This table gives 13 crystals of three elements with their band gaps, calculated in the unnamed code with HSE06. All structures had been relaxed with PBE before these calculations. The mean atomic mass column comes from the formula, not from the calculations.

| crystal | structure | mean atomic mass (u) | band gap (eV) |
|---|---|---|---|
| Zr6NiTe2 | P-62m | 95.69 | 0.0 |
| Al6BiSb5 | P-4m2 | 81.64 | 1.6 |
| TlCuO2 | R-3m | 74.98 | 0.0 |
| LaAlO3 | cubic perovskite | 42.78 | 4.8 |
| TiGeO4 | Cmmm | 30.75 | 2.8 |
| YSc4N5 | C2/m | 33.88 | 1.0 |
| Rb2MoCl6 | Fm-3m | 53.29 | 0.0 |
| Cr2CdS4 | spinel | 49.23 | 1.8 |
| ScInO3 | P6_3/mmc | 41.55 | 3.7 |
| Eu3CdO4 | Pm-3m | 79.04 | 0.0 |
| NbRuO4 | I-4m2 | 43.00 | 0.0 |
| SrRuO3 | I4/mcm | 47.34 | 0.0 |
| AlHO2 | Pnma | 15.00 | 7.4 |

For LaAlO3 and NbRuO4, mean atomic mass nearly matches (42.78 u vs 43.00 u), but band gap does not (4.8 eV vs 0.0 eV). A higher mean atomic mass generally goes with a smaller band gap here, though not in every case. One exception: the mean atomic mass of Al6BiSb5 is higher than that of NbRuO4, 81.64 u against 43.00 u, yet its band gap, 1.6 eV, is larger than 0.0 eV. Band gap averages 4.6 eV over the 3 crystals that contain aluminium and 0.9 eV over the remaining ones.